For 9 crystals that contain tin, Young's modulus, transverse speed of sound and effective hole mass were calculated with LDA in GPAW 26.7.0 and are tabulated below.

\begin{tabular}{lrrrr}
\hline
crystal & structure & Young's modulus (GPa) & transverse speed of sound (km/s) & hole mass (mₑ) \\
\hline
Si3SnC4 & P-43m & 368 & 5.775 & 0.595 \\
HfSnO3 & cubic perovskite & 234 & 3.256 & 0.371 \\
SiSnC2 & P-4m2 & 311 & 4.760 & 0.386 \\
SiSn3C4 & P-43m & 264 & 4.086 & 0.495 \\
Li2ZnSnS4 & I-42m & 52 & 2.407 & 0.533 \\
KSnP & P6\_3mc & 55 & 2.414 & 0.357 \\
Ba2SnS3 & P-3m1 & 70 & 2.383 & 1.462 \\
SnSiO4 & I4\_1md & 281 & 4.246 & 1.330 \\
Si3SnO8 & Pmmm & 405 & 5.557 & 1.333 \\
\hline
\end{tabular}

Among these crystals, Si3SnO8 shows the highest Young's modulus and Li2ZnSnS4 the lowest, with 405 GPa and 52 GPa. Young's modulus and transverse speed of sound tend to increase together across the table. Counter to this, the transverse speed of sound of Ba2SnS3 (2.383 km/s) is lower than that of Li2ZnSnS4 (2.407 km/s), although Ba2SnS3 has the higher Young's modulus (70 GPa against 52 GPa). A mean Young's modulus of 326 GPa holds for the 5 crystals that contain silicon, compared with 103 GPa for the others.